# Table of mean nearest-neighbour distance and density, crystals that contain iron

The table below lists mean nearest-neighbour distance and density for 14 crystals that contain iron, calculated with PET-OMat-S in UPET. The mean atomic mass is not a calculated result. It follows directly from the formula.

<table>
<tr><th>crystal</th><th>structure</th><th>mean nearest-neighbour distance (Å)</th><th>mean atomic mass (u)</th><th>density (g/cm³)</th></tr>
<tr><td>Ti3FeSi4</td><td>R3</td><td>2.4742</td><td>39.0</td><td>4.6</td></tr>
<tr><td>Fe2CoO4</td><td>spinel</td><td>2.0210</td><td>33.5</td><td>5.0</td></tr>
<tr><td>La2ScFeO6</td><td>P4/mmm</td><td>2.1453</td><td>47.5</td><td>6.1</td></tr>
<tr><td>FeSiGe</td><td>Ima2</td><td>2.4607</td><td>52.2</td><td>6.4</td></tr>
<tr><td>FeCo3Si4</td><td>R3</td><td>2.2974</td><td>43.1</td><td>6.6</td></tr>
<tr><td>Fe3Co5B4</td><td>Amm2</td><td>2.1074</td><td>42.1</td><td>8.0</td></tr>
<tr><td>MnFeCo2</td><td>Immm</td><td>2.4471</td><td>57.2</td><td>8.2</td></tr>
<tr><td>Mn2FeCo</td><td>Immm</td><td>2.4281</td><td>56.2</td><td>8.3</td></tr>
<tr><td>FeCoNi2</td><td>Pmm2</td><td>2.4824</td><td>58.0</td><td>8.8</td></tr>
<tr><td>FeCuIr4Se8</td><td>F-43m</td><td>2.4675</td><td>108.6</td><td>8.8</td></tr>
<tr><td>FeNiRh2</td><td>P-6m2</td><td>2.5561</td><td>80.1</td><td>10.6</td></tr>
<tr><td>FePtB2</td><td>Imma</td><td>2.0243</td><td>68.1</td><td>12.0</td></tr>
<tr><td>Fe3CoNi4Pt4</td><td>Pmm2</td><td>2.5662</td><td>103.5</td><td>13.4</td></tr>
<tr><td>FeCoPt</td><td>Imm2</td><td>2.5198</td><td>103.3</td><td>14.2</td></tr>
</table>

- In most cases, the crystal with the higher density also has the higher mean atomic mass.
- FePtB2 and FeCuIr4Se8 do not fit the tendency. The density of FePtB2 is higher (12.0 g/cm³ against 8.8 g/cm³), while its mean atomic mass is lower (68.1 u against 108.6 u).
- The volume per atom explains it. FeCuIr4Se8 has 20.445 Å³ per atom and FePtB2 has 9.466 Å³. That is enough to make FeCuIr4Se8 the less dense of the two despite its heavier atoms.
- A further exception is Fe3Co5B4 against La2ScFeO6. Fe3Co5B4 has 8.0 g/cm³ for density and La2ScFeO6 has 6.1 g/cm³, so Fe3Co5B4 has the higher density, while the mean atomic mass of Fe3Co5B4 (42.1 u) is lower than that of La2ScFeO6 (47.5 u).
- Why is La2ScFeO6 less dense than Fe3Co5B4 with heavier atoms? The volume per atom is 12.900 Å³ for La2ScFeO6 and 8.791 Å³ for Fe3Co5B4, and density is mean atomic mass over that volume. The volume term wins.
- Of all entries, FeCoPt has the highest density, at 14.2 g/cm³. Ti3FeSi4 has the lowest, at 4.6 g/cm³.
- Splitting the table, the 3 crystals that contain platinum average 13.2 g/cm³ in density, against 7.4 g/cm³ for all others.